**Table of maximum shift of a host atom and defect formation energy for nitrogen vacancies**

We calculated the maximum shift of a host atom and defect formation energy of 10 nitrogen vacancies with PBE in VASP. The results are collected in the table below.

```
crystal     crystal structure                                                               defect  max. shift of a host atom (Å)  defect formation energy (eV)
TaWN2                    Imm2                                          N vacancy, cell of 31 atoms                          0.104                          1.52
GaIn2N3                  P3m1                            N vacancy (site 3 of 6), cell of 35 atoms                          0.328                          2.02
GaInN2                   P3m1                            N vacancy (site 1 of 6), cell of 35 atoms                          0.321                          2.24
Y3GaN4                   P3m1                            N vacancy (site 2 of 4), cell of 31 atoms                          0.082                          2.25
Hf2TaNbN4                P3m1                  N vacancy (next to 3 Hf and 3 Ta), cell of 31 atoms                          0.043                          2.94
Al2Ga3InN6               P3m1                            N vacancy (site 4 of 6), cell of 35 atoms                          0.056                          3.77
Si3Ge3N8                   R3                  N vacancy (next to 1 Ge and 2 Si), cell of 27 atoms                          0.302                          3.86
Ba2Zr2N3F3              P-4m2                            N vacancy (6-fold site), cell of 29 atoms                          0.166                          4.30
Si2GeN4                P2_1/m                            N vacancy (site 3 of 4), cell of 27 atoms                          0.225                          4.32
AlBPN                    P3m1  N vacancy, −1% biaxial strain in the (0001) plane, cell of 35 atoms                          0.079                          4.52
```

The defect formation energy is highest for the N vacancy in AlBPN, at 4.52 eV, and lowest for the N vacancy in TaWN2, at 1.52 eV. Knowing the maximum shift of a host atom of a crystal in this table does not tell us much about its defect formation energy. Averaged over the 4 crystals that contain gallium, the defect formation energy is 2.57 eV. Averaged over the rest, it is 3.58 eV. Each defect is neutral, and its energy is counted relative to the pure elements, which supply or take up the exchanged atoms.